**Results for crystals of two elements: formation energy, elastic constant C13 and bulk modulus**

We calculated the formation energy, elastic constant C13 and bulk modulus of 17 crystals of two elements with SevenNet-0, using SevenNet 0.13.0, and the results are given below.

```
crystal  structure  formation energy (eV/atom)  C13 (GPa)  bulk modulus (GPa)
FePd     NiAs type                       −0.06       95.1              129.51
Ni2Ru3      P4/mmm                        0.13      215.8              250.93
Li5Al4       P-3m1                       −0.18       14.1               38.77
Ta6In5    P6_3/mmc                        0.19       94.2              123.35
CdFe        P6/mmm                        0.37        7.1               48.11
Ta5P6     P6_3/mcm                       −0.82      114.6              129.36
Ge11C         P3m1                        0.22       43.6               55.69
Ta8C5         R-3m                       −0.64      223.9              277.00
NbMo2    CdI2 type                       −0.18      195.3              236.13
WSi2        I4/mmm                       −0.41      180.2              217.27
Ta5C6     P6_3/mcm                       −0.28      192.4              255.73
Bi2O3        P-3m1                       −1.20       86.6              110.85
MoB2        P6/mmm                       −0.37      230.4              313.29
SiGe9          R3m                        0.00       38.4               49.24
TaB2      P6_3/mmc                       −0.68      192.7              295.11
Si5Sn3          R3                        0.31       41.1               47.55
AlPd          R-3m                       −0.78      134.9              159.35
```

A higher bulk modulus tended to go with a higher elastic constant C13. Ta5C6 and NbMo2 went against this. Ta5C6 had the higher bulk modulus, 255.73 GPa against 236.13 GPa, but its elastic constant C13, 192.4 GPa, was lower than the 195.3 GPa of NbMo2.

Another pair that did not follow the tendency was TaB2 and Ni2Ru3. TaB2 had the higher bulk modulus (295.11 GPa versus 250.93 GPa), but its elastic constant C13 was lower, at 192.7 GPa against 215.8 GPa. Of all entries, the bulk modulus was highest for MoB2 (313.29 GPa) and lowest for Li5Al4 (38.77 GPa).